Here you find 10 germanium-doped crystals with their change in volume per atom, maximum gap near the Fermi level and distance to the site's neighbours, all calculated with r2SCAN using VASP 6.6.1.

| crystal | crystal structure | defect | change in volume (%) | max. gap near the Fermi level (eV) | mean distance to neighbours (Å) |
|---|---|---|---|---|---|
| CdTe | wurtzite | Ge-doped, cell of 36 atoms | -1.195 | 0.9 | 2.6474 |
| AlIn3As4 | P-43m | Ge-doped, cell of 32 atoms | 0.179 | 0.6 | 2.5656 |
| AlGa5Sb2As4 | Cm | Ge-doped, cell of 24 atoms | 1.290 | 0.2 | 2.5577 |
| Al4As3P | R3m | Ge-doped, cell of 32 atoms | 1.059 | 1.4 | 2.4636 |
| SiC | wurtzite | Ge-doped, cell of 36 atoms | 4.638 | 2.0 | 2.1765 |
| Si5SnC6 | Cm | Ge-doped, cell of 24 atoms | 1.233 | 1.3 | 1.9688 |
| MgAlInO4 | Imma | Ge-doped, cell of 28 atoms | -1.479 | 3.3 | 1.9397 |
| AgSbO3 | Fd-3m | Ge-doped, cell of 40 atoms | -2.009 | 0.9 | 1.8957 |
| AlN | zinc blende | Ge-doped, cell of 54 atoms | 0.141 | 3.9 | 1.8842 |
| TiO2 | Fd-3m | Ge-doped, cell of 24 atoms | -1.791 | 3.9 | 1.7382 |

In most cases, the crystals whose maximum gap near the Fermi level is larger are those whose distance to the site's neighbours is smaller. Not every pair fits. The distance to the site's neighbours of Ge-doped SiC is larger than that of Ge-doped AgSbO3 (2.1765 Å against 1.8957 Å), although the maximum gap near the Fermi level of Ge-doped SiC is larger (2.0 eV against 0.9 eV). Ge-doped CdTe and Ge-doped AlGa5Sb2As4 likewise go against the trend. I get 0.9 eV and 0.2 eV for the maximum gap near the Fermi level of Ge-doped CdTe and Ge-doped AlGa5Sb2As4, so Ge-doped CdTe has the larger maximum gap near the Fermi level. Its distance to the site's neighbours, however, is larger: 2.6474 Å for Ge-doped CdTe and 2.5577 Å for Ge-doped AlGa5Sb2As4. The 3 crystals that contain arsenic have a mean maximum gap near the Fermi level of 0.7 eV. For the others the mean is 2.3 eV.